**Effective electron mass, band gap and effective hole mass of crystals of three elements**

I ran 9 crystals of three elements through VASP 6.6.1 at the r2SCAN+rVV10 level. The table gives their effective electron mass, band gap and effective hole mass. I didn't relax the structures with the method used here. They had been relaxed with r2SCAN beforehand. I didn't calculate the mean atomic mass. It's taken from the formula of each crystal.

| crystal | electron mass (mₑ) | mean atomic mass (u) | band gap (eV) | hole mass (mₑ) |
|---|---|---|---|---|
| K5Sr2Bi3 (I4/mmm) | 0.125 | 99.77 | 0.4 | 0.424 |
| In3As2P (C222) | 0.025 | 87.55 | 0.4 | 0.068 |
| NaInSe2 (I-42d) | 0.235 | 73.94 | 1.9 | 0.554 |
| HfSnS4 (I-4) | 0.607 | 70.91 | 1.9 | 1.206 |
| Si2Ge3Sn (Cc) | 0.266 | 65.46 | 0.6 | 0.127 |
| Hf2TiO6 (P-3m1) | 2.229 | 55.65 | 2.2 | 0.698 |
| HfGeO4 (P2_1/c) | 0.447 | 52.52 | 3.3 | 1.811 |
| AlIn3O6 (R3) | 0.233 | 46.74 | 2.4 | 2.731 |
| Sc5Al3N8 (P-6m2) | 0.609 | 26.11 | 1.7 | 0.404 |

The effective hole mass ranges from 0.068 mₑ for In3As2P to 2.731 mₑ for AlIn3O6. Effective hole mass and band gap tend to go together. Where the effective hole mass is larger, the band gap is usually larger too.

K5Sr2Bi3 and Si2Ge3Sn go against this. K5Sr2Bi3 has the larger effective hole mass of the two (0.424 mₑ against 0.127 mₑ), but its band gap is smaller: 0.4 eV against 0.6 eV. Group the crystals by whether they contain oxygen. The 3 that do have a mean effective hole mass of 1.747 mₑ. The others come to 0.464 mₑ.